Computed density, formation energy and volume per atom of selected crystals of space group P-6m2

Calculations with PET-OMAD-S in UPET provide the density, formation energy and volume per atom of the 9 crystals of space group P-6m2 compiled below. Unlike the other quantities, the mean atomic mass is obtained from the formula rather than from the calculations.

| crystal | mean atomic mass (u) | density (g/cm³) | formation energy (eV/atom) | volume per atom (Å³) |
|---|---|---|---|---|
| NbWC2 | 75 | 11.572 | -0.2928 | 10.8 |
| TiNbIr6 | 162 | 18.717 | -0.6611 | 14.4 |
| ZnHgPd6 | 113 | 12.515 | -0.2233 | 15.0 |
| GaAu2Si2B | 88 | 9.125 | 0.6008 | 16.1 |
| ScTi6Mo | 54 | 5.236 | 0.0980 | 17.0 |
| ScAl2As3 | 54 | 4.773 | -0.5849 | 18.8 |
| Li5Mg | 10 | 0.793 | -0.0089 | 20.6 |
| Mg7Sn | 36 | 2.684 | -0.0615 | 22.3 |
| Lu2Sc2Si3 | 75 | 5.040 | -0.3359 | 24.7 |

- With 24.7 Å³, Lu2Sc2Si3 shows the largest volume per atom of the crystals listed, whereas NbWC2 shows the smallest volume per atom, 10.8 Å³.
- The data show a tendency for the volume per atom to be smaller in crystals whose density is higher.
- Lu2Sc2Si3 and Li5Mg depart from this tendency. Lu2Sc2Si3 has the higher density (5.040 g/cm³ against 0.793 g/cm³), yet its volume per atom (24.7 Å³) is larger than that of Li5Mg (20.6 Å³).
- Lu2Sc2Si3 has more volume per atom than Li5Mg and is nonetheless denser. The explanation is its higher mean atomic mass, 75 u against 10 u, since density is the mean atomic mass over the volume per atom.